# Calculated maximum zone-centre phonon frequency without LO shift, density and volume per atom of crystals of three elements

The table covers 9 crystals of three elements. Their maximum zone-centre phonon frequency without LO shift, density and volume per atom were obtained from calculations with WC in SIESTA.

<table>
<tr><th>crystal</th><th>structure</th><th>max. phonon at Γ, no LO shift (cm⁻¹)</th><th>density (g/cm³)</th><th>volume per atom (Å³)</th></tr>
<tr><td>Cs2IBr</td><td>Heusler</td><td>75.1</td><td>4.70</td><td>41.7</td></tr>
<tr><td>ZrWTe8</td><td>P422</td><td>202.2</td><td>7.27</td><td>29.6</td></tr>
<tr><td>NaAuAs</td><td>P6_3/mmc</td><td>203.9</td><td>7.30</td><td>22.4</td></tr>
<tr><td>Na6BiP</td><td>P-6m2</td><td>215.9</td><td>2.87</td><td>27.3</td></tr>
<tr><td>NaAgAs</td><td>P6_3/mmc</td><td>242.5</td><td>5.95</td><td>19.2</td></tr>
<tr><td>BaPbCl6</td><td>R-3m</td><td>264.0</td><td>4.10</td><td>28.2</td></tr>
<tr><td>MgIn2S4</td><td>spinel</td><td>345.3</td><td>3.99</td><td>22.7</td></tr>
<tr><td>SrZrO3</td><td>cubic perovskite</td><td>584.4</td><td>5.33</td><td>14.1</td></tr>
<tr><td>ScInN2</td><td>R3m</td><td>585.8</td><td>5.19</td><td>15.0</td></tr>
</table>

Crystals with a higher maximum zone-centre phonon frequency without LO shift tend to have a smaller volume per atom. BaPbCl6 has a higher maximum zone-centre phonon frequency without LO shift than NaAuAs, 264.0 cm⁻¹ against 203.9 cm⁻¹, but a larger volume per atom, 28.2 Å³ against 22.4 Å³. This runs against the trend. In the table, Cs2IBr has the lowest maximum zone-centre phonon frequency without LO shift, 75.1 cm⁻¹, and ScInN2 the highest, 585.8 cm⁻¹.